Volume per atom, minimum optical phonon frequency and maximum zone-centre phonon frequency without LO shift computed for crystals of space group Amm2

This table contains calculated values of volume per atom, minimum optical phonon frequency and maximum zone-centre phonon frequency without LO shift for 15 crystals of space group Amm2. The calculations used SevenNet-l3i5 and were carried out in SevenNet.

```
crystal        volume per atom (Å³)  min. optical phonon at Γ (cm⁻¹)  max. phonon at Γ, no LO shift (cm⁻¹)
Cu5AgSn2                      15.34                            42.90                                196.92
BaTiSe3                       26.62                            30.86                                239.92
Ba2Zr2Se5S                    28.76                           -43.12                                331.93
Zr2Pb2Se5S                    30.50                           -50.22                                363.54
Ba2Fe4Se3S3                   21.51                            20.13                                383.96
Ga4SbN3                       16.49                           -36.57                                435.55
Ge7C                          20.75                            49.15                                493.26
PbTiO3                        13.11                            63.89                                587.78
NaNbO3                        13.08                            49.23                                629.51
Zr2SnPb3O9                    14.93                           -62.61                                710.83
Ba3ZrRuSnO9                   14.54                           -98.70                                720.20
BaCaSn2O6                     14.18                           -93.56                                722.99
KHf2FeO6                      14.03                            32.52                                798.05
ReMoTeO9                      15.77                          -235.02                                936.89
Na3Ta2NbB2O12                 13.07                           -88.19                               1338.80
```

Volume per atom and maximum zone-centre phonon frequency without LO shift tend to move in opposite directions in this table. Compare ReMoTeO9 (volume per atom 15.77 Å³, maximum zone-centre phonon frequency without LO shift 936.89 cm⁻¹) with PbTiO3 (volume per atom 13.11 Å³, maximum zone-centre phonon frequency without LO shift 587.78 cm⁻¹). Here the crystal with the larger volume per atom has the higher maximum zone-centre phonon frequency without LO shift. A close match in volume per atom between PbTiO3 and Na3Ta2NbB2O12 (13.11 Å³, 13.07 Å³) is accompanied by a clear difference in maximum zone-centre phonon frequency without LO shift (587.78 cm⁻¹, 1338.80 cm⁻¹).

Negative entries in the phonon table denote imaginary frequencies. Their presence indicates that the structure is not stable in this form.